Elastic constant C33, Young's modulus and elastic constant C11 across crystals that contain cobalt

This entry collects the elastic constant C33, Young's modulus and elastic constant C11 of 8 crystals that contain cobalt. All values come from PBEsol calculations run in the unnamed plane-wave code.

| crystal | C33 (GPa) | Young's modulus (GPa) | C11 (GPa) |
|---|---|---|---|
| CoCuSn2 (P-3m1) | 192.3 | 125.73 | 161.16 |
| ScCo (CsCl type) | 208.7 | 154.17 | 210.47 |
| ZrTiCo2Sb2 (P-4m2) | 290.8 | 210.21 | 260.91 |
| CoNi2IrSi8 (R-3m) | 306.4 | 172.63 | 268.39 |
| Al5Co4Ru (P4/mmm) | 342.5 | 309.29 | 324.48 |
| Co3Ni2Pt (I4_1/amd) | 342.2 | 300.13 | 331.99 |
| CoRuSi2 (P4/mmm) | 441.5 | 239.60 | 390.97 |
| Nb2Co3Mo (R-3m) | 431.7 | 291.32 | 407.82 |

The elastic constant C33 ranges from 192.3 GPa for CoCuSn2 to 441.5 GPa for CoRuSi2. Crystals with a higher elastic constant C33 tend to have a higher elastic constant C11 as well, though the trend is not strict. Among the crystals that break the pattern are Al5Co4Ru and Co3Ni2Pt, where a higher elastic constant C33 for Al5Co4Ru (342.5 GPa against 342.2 GPa) goes with a lower elastic constant C11 (324.48 GPa against 331.99 GPa).